Calculated formation energy and density of crystals that contain nitrogen

This table gives calculated values of the formation energy and density for 13 crystals that contain nitrogen. The calculations were carried out with LDA in CP2K 2026.2. The mean atomic mass is not a result of the calculations. It follows directly from the chemical formula.

```json
[
  {"crystal": "In7As2P3N2", "structure": "Cm", "mean atomic mass (u)": 76.8, "formation energy (eV/atom)": -0.1132, "density (g/cm³)": 5.713},
  {"crystal": "AlInSb2N4", "structure": "P-4m2", "mean atomic mass (u)": 55.2, "formation energy (eV/atom)": 0.0941, "density (g/cm³)": 5.981},
  {"crystal": "SiGe2Sn3N6", "structure": "C2/m", "mean atomic mass (u)": 51.1, "formation energy (eV/atom)": -0.2163, "density (g/cm³)": 7.231},
  {"crystal": "ZrTi2N3", "structure": "C2/m", "mean atomic mass (u)": 38.2, "formation energy (eV/atom)": -2.2132, "density (g/cm³)": 6.376},
  {"crystal": "Si2GeSnN4", "structure": "I-4", "mean atomic mass (u)": 37.9, "formation energy (eV/atom)": -0.5042, "density (g/cm³)": 5.116},
  {"crystal": "YSc2N3", "structure": "C2/m", "mean atomic mass (u)": 36.8, "formation energy (eV/atom)": -2.2664, "density (g/cm³)": 5.114},
  {"crystal": "YSc6InN8", "structure": "C2/m", "mean atomic mass (u)": 36.6, "formation energy (eV/atom)": -2.0310, "density (g/cm³)": 5.289},
  {"crystal": "YSc4N5", "structure": "I4/m", "mean atomic mass (u)": 33.9, "formation energy (eV/atom)": -2.3162, "density (g/cm³)": 4.879},
  {"crystal": "YSc7N8", "structure": "P4/mmm", "mean atomic mass (u)": 32.2, "formation energy (eV/atom)": -2.3456, "density (g/cm³)": 4.732},
  {"crystal": "Sc6AlN7", "structure": "R-3m", "mean atomic mass (u)": 28.2, "formation energy (eV/atom)": -2.2728, "density (g/cm³)": 4.468},
  {"crystal": "Sc3AlN4", "structure": "R-3m", "mean atomic mass (u)": 27.2, "formation energy (eV/atom)": -2.1732, "density (g/cm³)": 4.441},
  {"crystal": "ScAlN2", "structure": "C2/m", "mean atomic mass (u)": 25.0, "formation energy (eV/atom)": -1.9551, "density (g/cm³)": 4.357},
  {"crystal": "AlBPN", "structure": "I2_12_12_1", "mean atomic mass (u)": 20.7, "formation energy (eV/atom)": -0.6385, "density (g/cm³)": 3.139}
]
```

Of all the entries, AlBPN shows the lowest density and SiGe2Sn3N6 the highest, with values of 3.139 g/cm³ and 7.231 g/cm³ respectively. In general, the density is higher where the mean atomic mass is higher, with some exceptions. The comparison of In7As2P3N2 with SiGe2Sn3N6 runs against this pattern. Although In7As2P3N2 has a higher mean atomic mass (76.8 u versus 51.1 u), its density of 5.713 g/cm³ is lower than that of SiGe2Sn3N6 (7.231 g/cm³). The lower density of In7As2P3N2 compared with SiGe2Sn3N6 comes from the space its atoms occupy. The volume per atom is 22.308 Å³ for In7As2P3N2 and 11.741 Å³ for SiGe2Sn3N6, which outweighs the heavier atoms of In7As2P3N2. Of the crystals listed, 5 contain aluminium. Their mean density is 4.477 g/cm³, while the mean for all others is 5.556 g/cm³.